Table: elastic constant C12, density and formation energy for crystals with the rock-salt structure

This table lists the elastic constant C12, density and formation energy of 6 crystals with the rock-salt structure. All values were calculated with optB86b-vdW in VASP 6.6.1.

| crystal | C12 (GPa) | density (g/cm³) | formation energy (eV/atom) |
|---|---|---|---|
| SnSb | 18 | 6.86 | -0.04 |
| HfGe | 36 | 10.49 | -0.62 |
| NbGe | 46 | 7.57 | -0.12 |
| TaGe | 44 | 11.65 | 0.12 |
| ZrGe | 34 | 6.68 | -0.79 |
| VC | 136 | 5.88 | -0.53 |

In this table, knowing the elastic constant C12 of a crystal tells you little about its formation energy. The two are not clearly linked. Start with the extremes. VC has the highest elastic constant C12 in the table, at 136 GPa. SnSb has the lowest, at 18 GPa.